Calculated substitution energy, change in volume per atom and distance to the site's neighbours for antimony-doped crystals

For 15 antimony-doped crystals, I give the substitution energy, change in volume per atom and distance to the site's neighbours below. These are calculated values, obtained with PET-OMat-S as implemented in UPET 0.3.1.

<table>
<tr><th>crystal</th><th>crystal structure</th><th>defect</th><th>substitution energy (eV)</th><th>change in volume (%)</th><th>mean distance to neighbours (Å)</th></tr>
<tr><td>Ti3PbO7</td><td>P2_1/m</td><td>Sb-doped, cell of 44 atoms</td><td>0.5</td><td>−1.079</td><td>2.303</td></tr>
<tr><td>SnC</td><td>P3m1</td><td>Sb-doped, cell of 30 atoms</td><td>0.9</td><td>−0.128</td><td>2.170</td></tr>
<tr><td>SrTe</td><td>rock salt</td><td>Sb-doped, cell of 32 atoms</td><td>2.1</td><td>−0.070</td><td>3.299</td></tr>
<tr><td>Mg4TeS3</td><td>Pm</td><td>Sb-doped, cell of 32 atoms</td><td>2.0</td><td>−0.011</td><td>2.782</td></tr>
<tr><td>BaSnO3</td><td>cubic perovskite</td><td>Sb-doped, cell of 35 atoms</td><td>0.6</td><td>0.234</td><td>2.039</td></tr>
<tr><td>Zr5Si3</td><td>P6_3/mcm</td><td>Sb-doped, cell of 48 atoms</td><td>0.4</td><td>0.884</td><td>3.011</td></tr>
<tr><td>AlAs</td><td>zinc blende</td><td>Sb-doped, cell of 32 atoms</td><td>0.9</td><td>1.610</td><td>2.636</td></tr>
<tr><td>MgCdSn2P4</td><td>I-4</td><td>Sb-doped, cell of 32 atoms</td><td>1.8</td><td>1.726</td><td>2.744</td></tr>
<tr><td>Mg2InAgS4</td><td>I-42m</td><td>Sb-doped, cell of 40 atoms</td><td>3.8</td><td>1.766</td><td>2.684</td></tr>
<tr><td>Cd2SeS</td><td>P3m1</td><td>Sb-doped, cell of 36 atoms</td><td>2.0</td><td>2.084</td><td>2.746</td></tr>
<tr><td>Si7Ge5</td><td>R3</td><td>Sb-doped, cell of 24 atoms</td><td>0.8</td><td>2.116</td><td>2.622</td></tr>
<tr><td>La3CuGeSe7</td><td>P6_3</td><td>Sb-doped, cell of 24 atoms</td><td>2.4</td><td>2.124</td><td>2.541</td></tr>
<tr><td>YFe2Si2</td><td>I4/mmm</td><td>Sb-doped, cell of 25 atoms</td><td>1.4</td><td>2.934</td><td>2.494</td></tr>
<tr><td>Cs2Na2TeS</td><td>P4mm</td><td>Sb-doped, cell of 24 atoms</td><td>2.4</td><td>4.494</td><td>3.218</td></tr>
<tr><td>Si5Ge5C2</td><td>Pm</td><td>Sb-doped, cell of 48 atoms</td><td>0.2</td><td>5.254</td><td>2.585</td></tr>
</table>

Across this table, knowing the change in volume per atom says little about the substitution energy. The 3 crystals that contain germanium have a mean change in volume per atom of 3.165 %. The others average 1.204 %. Sb-doped Si7Ge5 and Sb-doped La3CuGeSe7 have nearly the same change in volume per atom (2.116 % and 2.124 %), but clearly different substitution energies: 0.8 eV and 2.4 eV. The largest change in volume per atom in the table belongs to Sb-doped Si5Ge5C2, at 5.254 %, and the smallest to Sb-doped Ti3PbO7, at −1.079 %. All defects are neutral. Their energies refer to atoms exchanged with the pure elements.